Calculations with PBE in GPAW gave the density and mean nearest-neighbour distance of the 8 crystals of space group Pnma shown below. The mean atomic mass follows directly from each formula and is not a calculated quantity.

| crystal | mean atomic mass (u) | density (g/cm³) | mean nearest-neighbour distance (Å) |
|---|---|---|---|
| Cs2Se | 114.93 | 4.1 | 3.599 |
| HfNbSi | 99.83 | 9.3 | 2.657 |
| MoGe2 | 80.40 | 8.3 | 2.606 |
| NaTaO3 | 50.39 | 6.9 | 2.086 |
| Nb2P5 | 48.67 | 5.1 | 2.410 |
| FeS | 43.95 | 6.0 | 2.234 |
| MnB | 32.87 | 6.5 | 1.986 |
| Ti2O3 | 28.75 | 5.2 | 2.054 |

No crystal in the table exceeds the mean nearest-neighbour distance of Cs2Se, which is 3.599 Å. None falls below that of MnB, which is 1.986 Å. Crystals with a larger mean nearest-neighbour distance tend to have a higher mean atomic mass as well. An exception is Nb2P5. With a larger mean nearest-neighbour distance than NaTaO3 (2.410 Å and 2.086 Å), it has the lower mean atomic mass (48.67 u and 50.39 u). Measured volumes are usually slightly smaller than those from PBE, so the calculated densities are slightly too low.